### The net spin moments per atom of crystals of four elements, as calculated

For 11 crystals of four elements, the net spin moments per atom were calculated with r2SCAN, using VASP, and are collected in the following table. The calculations were done on structures that had previously been relaxed with PBE. The mean atomic mass is listed for reference. It follows from the formula and is not a result of the calculations.

```
crystal      structure  net moment per atom (μB)  mean atomic mass (u)
FeNi2PO6            R3                      0.50                 30.02
NaLiNi4O6        P-3m1                      0.50                 30.06
ZrTi2NbO8         C222                      0.08                 33.99
TaV4CrO12         Cmmm                      0.39                 34.93
LuAl2FeO6          R32                      0.50                 38.08
CoCu2SiS4        I-42m                      0.38                 42.79
Cr2InBiO6           R3                      0.60                 52.38
KCuBi2O6           R32                      0.03                 61.66
Al3CoPtRh         P4mm                      0.16                 72.98
Cd3CoAgAu3        P4mm                      0.24                136.87
La3GdPt4Bi4      P-43m                      0.59                182.52
```

- The net spin moment per atom is largest for Cr2InBiO6 (0.60 μB) and smallest for KCuBi2O6 (0.03 μB).
- When the crystals are compared by net spin moment per atom and by mean atomic mass, no clear connection between the two is found.
- For Cr2InBiO6 and La3GdPt4Bi4, the net spin moment per atom is nearly the same, 0.60 μB against 0.59 μB. Their mean atomic masses, however, are clearly different, 52.38 u against 182.52 u.